For this table we took 6 sheets that contain niobium and ran PBE+D3(BJ) calculations in the unnamed code to get their work function, mean nearest-neighbour distance and layer spacing.

```
crystal          form  work function (eV)  mean nearest-neighbour distance (Å)  layer spacing (Å)
NbSbS4       3 layers                 5.6                                 2.48             5.5780
NbSnS4       4 layers                 5.7                                 2.48             5.6039
ZrHf2Nb2S10  2 layers                 5.7                                 2.50             5.7473
NbWMo2S8     2 layers                 5.9                                 2.41             5.9055
NbSe2        2 layers                 5.5                                 2.60             6.3365
NbCoTe2      2 layers                 4.4                                 2.53             7.1169
```

The largest work function in the table belonged to NbWMo2S8 (5.9 eV), and the smallest work function belonged to NbCoTe2 (4.4 eV). As a tendency rather than a strict rule, the crystals with the larger mean nearest-neighbour distances had the smaller work functions. Take ZrHf2Nb2S10 and NbSbS4. ZrHf2Nb2S10 had a larger mean nearest-neighbour distance (2.50 Å vs. 2.48 Å) but a larger work function (5.7 eV vs. 5.6 eV), which went against the trend.